## Computed values of defect formation energy and maximum gap near the Fermi level for point defects in crystals that contain zinc

The following table contains calculated defect formation energy and maximum gap near the Fermi level for 10 point defects in crystals that contain zinc. The calculations used r2SCAN as implemented in VASP.

```
crystal	crystal structure	defect	defect formation energy (eV)	max. gap near the Fermi level (eV)
Mg3Zn2CdSe6	P3m1	Mg-on-Zn antisite (site 2 of 2), cell of 36 atoms	-1.3	1.952
MgZn2CdO4	Pm	Li interstitial, cell of 33 atoms	-0.3	1.175
ZnSe	R3m	Zn vacancy (site 2 of 4), cell of 31 atoms	2.0	1.869
Mg2Zn5O7	R3m	Zn-on-Mg antisite (site 1 of 2), cell of 42 atoms	2.4	1.442
ZnCd3S4	P-43m	Cd interstitial, cell of 33 atoms	2.8	1.129
Mg2ZnO3	P-3m1	H interstitial, cell of 49 atoms	3.4	3.120
MgZn3F8	Immm	F vacancy (site 1 of 3), cell of 35 atoms	6.1	3.081
ZnSiO3	R32	O vacancy (2-fold site), cell of 39 atoms	6.5	2.603
Mg5Zn2O7	C2/m	O vacancy (next to 5 Mg and 1 Zn), cell of 55 atoms	6.6	2.706
Mg4ZnO5	R-3m	Mg vacancy (site 1 of 2), cell of 39 atoms	8.4	3.913
```

The maximum gap near the Fermi level is largest for the Mg vacancy in Mg4ZnO5, at 3.913 eV, and smallest for the Cd interstitial in ZnCd3S4, at 1.129 eV. The defect formation energy and the maximum gap near the Fermi level tend to increase together across the table.

The Cd interstitial in ZnCd3S4 departs from this tendency: its defect formation energy is higher than that of the Mg-on-Zn antisite in Mg3Zn2CdSe6 (2.8 eV against -1.3 eV), yet its maximum gap near the Fermi level is smaller (1.129 eV against 1.952 eV). For the 3 crystals that contain cadmium, the maximum gap near the Fermi level averages 1.419 eV. The remaining crystals average 2.676 eV. The defects considered are neutral. Their energies are given with respect to exchange of atoms with the pure elements.